We calculate the minimum direct gaps of 16 crystals that contain magnesium with PBE, running VASP 6.6.1, and collect the results in this table. The mean atomic mass column needs only the formula of each crystal, not a calculation.

| crystal | structure | mean atomic mass (u) | minimum direct gap (eV) |
|---|---|---|---|
| MgZnAl4O8 | Cm | 23.3 | 3.3 |
| Mg5ZnO6 | P31m | 23.6 | 2.9 |
| Mg8ZnCdO10 | R-3m | 26.6 | 2.2 |
| MgTiCu2O4 | C2/m | 32.9 | 0.9 |
| Mg2CdO3 | P-3m1 | 34.8 | 2.1 |
| Mg3SeS2 | P3m1 | 36.0 | 2.6 |
| Mg4HfN4 | P-43m | 36.9 | 2.6 |
| Mg3CdS4 | Pm-3m | 39.2 | 1.2 |
| Mg5TeSeS3 | Imm2 | 42.4 | 1.9 |
| CaMg2HgO4 | R3m | 44.2 | 1.4 |
| Mg2ZnCd4S7 | R-3m | 56.3 | 0.6 |
| Mg4SnTeSe4 | R3m | 65.9 | 1.3 |
| MgCd5Te3S3 | Pm | 88.8 | 0.6 |
| MgCd2TeSe2 | P3m1 | 89.1 | 0.7 |
| Mg3Zn4CdTe8 | Pm | 91.7 | 1.2 |
| Mg2Cd3HgTe6 | Cm | 112.7 | 0.8 |

In most cases, a crystal whose minimum direct gap is larger has a lower mean atomic mass. The tendency does not hold for Mg5TeSeS3 and MgTiCu2O4. Although Mg5TeSeS3 has a larger minimum direct gap (1.9 eV, against 0.9 eV for MgTiCu2O4), its mean atomic mass of 42.4 u is higher than the 32.9 u of MgTiCu2O4.